The table lists the densities of states near the Fermi level of 15 crystals of space group P4/mmm, as calculated with rSCAN in VASP. The structures used had been relaxed beforehand with r2SCAN. The column of mean atomic mass is taken from the formulae and does not depend on the calculations.

```
crystal      mean atomic mass (u)  DOS within 0.2 eV of the Fermi level (states/eV per atom)
Ti3NbMo4                    77.54                                                      1.367
TiNb4Ru5                    92.48                                                      0.998
TiCo2Ir                     89.49                                                      0.962
TiTa2Nb2Ru5                110.09                                                      0.831
Mn2Pd5Pt                   104.63                                                      0.821
NbAl3Mo4                    69.71                                                      0.598
Mn2Ni5Pt                    74.80                                                      0.507
AuSn                       157.84                                                      0.430
ZrTiN2                      41.78                                                      0.421
CsLaPb2O6                   78.22                                                      0.214
HgPbSeS                    129.71                                                      0.208
ZnPbSeS                     95.90                                                      0.172
Cs2ScTlCl6                  72.79                                                      0.171
Rb2ScTlCl6                  63.30                                                      0.163
CdPbSeS                    107.66                                                      0.117
```

Within this set, the mean atomic mass gives no clear indication of the density of states near the Fermi level. The 5 crystals that contain titanium have a mean density of states near the Fermi level of 0.916 states/eV per atom, against 0.340 states/eV per atom for the remaining ones.

Calculations of this kind do not show whether all of these crystals can be made, and some of them exist only on paper.